The table below lists the outward shift of the neighbours and maximum shift of a host atom of 8 point defects in crystals that contain aluminium, all calculated with GFN1-xTB in tblite.

| crystal | crystal structure | defect | mean outward shift of neighbours (Å) | max. shift of a host atom (Å) |
|---|---|---|---|---|
| GaAlP2 | P-4m2 | P-on-Ga antisite, cell of 32 atoms | −0.01 | 0.027 |
| AlP | zinc blende | P-on-Al antisite, cell of 54 atoms | 0.06 | 0.056 |
| Al2AsP | Cm | P-on-As antisite, −3.6% biaxial strain in the (11-20) plane, cell of 36 atoms | −0.05 | 0.063 |
| Al5GaAs3P3 | P3m1 | As-on-P antisite (site 3 of 3), cell of 48 atoms | 0.05 | 0.067 |
| Ga3AlAs4 | Cm | Ga-on-Al antisite, cell of 32 atoms | 0.06 | 0.072 |
| Al4Ga2As5P | Cm | As-on-Al antisite (site 4 of 4), cell of 36 atoms | 0.10 | 0.401 |
| AlGa2As3 | Imm2 | As-on-Al antisite, cell of 30 atoms | 0.20 | 0.555 |
| AlGa4As5 | Cm | As-on-Ga antisite (site 4 of 4), cell of 30 atoms | 0.16 | 0.656 |

- Where the maximum shift of a host atom is larger, the outward shift of the neighbours is usually larger as well.
- One pair that breaks the pattern is the As-on-P antisite in Al5GaAs3P3 and the P-on-Al antisite in AlP. Although the As-on-P antisite in Al5GaAs3P3 has a larger maximum shift of a host atom (0.067 Å, compared with 0.056 Å for the P-on-Al antisite in AlP), its outward shift of the neighbours is smaller (0.05 Å, compared with 0.06 Å).
- Among the 5 crystals that contain phosphorus, the mean maximum shift of a host atom comes to 0.123 Å, whereas the other crystals average 0.428 Å.
- For maximum shift of a host atom, the As-on-Ga antisite in AlGa4As5 sits at the upper end of the table with 0.656 Å and the P-on-Ga antisite in GaAlP2 at the lower end with 0.027 Å.